This table collects 11 crystals that contain silicon. Their band gap and effective hole mass were calculated with GPAW at the TASK level. The geometries going into these calculations come from a prior relaxation with PBE. Mean atomic masses are taken from the formulas and are not part of the calculated output.

\begin{tabular}{lrrrr}
\hline
crystal & structure & band gap (eV) & hole mass (mₑ) & mean atomic mass (u) \\
\hline
SiPbC2 & P3m1 & 0.513 & 0.2 & 64.8 \\
SrY2Si2 & P4mm & 0.580 & 0.5 & 64.3 \\
Ti4Ni3PtSi4 & P-43m & 0.608 & 0.8 & 56.2 \\
Zn2SiGeP4 & I-4 & 1.685 & 0.3 & 44.4 \\
HfSi2SnO8 & P-1 & 4.200 & 1.8 & 40.1 \\
SnSiO4 & Cmmm & 3.541 & 1.4 & 35.1 \\
Zr2SiGeO8 & Cmm2 & 3.788 & 2.0 & 34.3 \\
Zr3Si3N8 & R3 & 3.375 & 1.7 & 33.6 \\
ZnSiN2 & R3m & 1.632 & 0.9 & 30.4 \\
TiSiO4 & Cmmm & 1.908 & 1.9 & 23.3 \\
SiC & P3m1 & 2.429 & 0.6 & 20.0 \\
\hline
\end{tabular}

If you sort by band gap, HfSi2SnO8 comes out on top with 4.200 eV, while SiPbC2 sits at the bottom with 0.513 eV. On the whole, effective hole mass and band gap rise together here: a larger effective hole mass usually comes with a larger band gap. One exception is TiSiO4. Its effective hole mass is larger than that of SnSiO4 (1.9 mₑ against 1.4 mₑ), yet its band gap is smaller (1.908 eV against 3.541 eV). The calculations do not tell us which of these crystals can be made, and a few of them have only been studied on paper.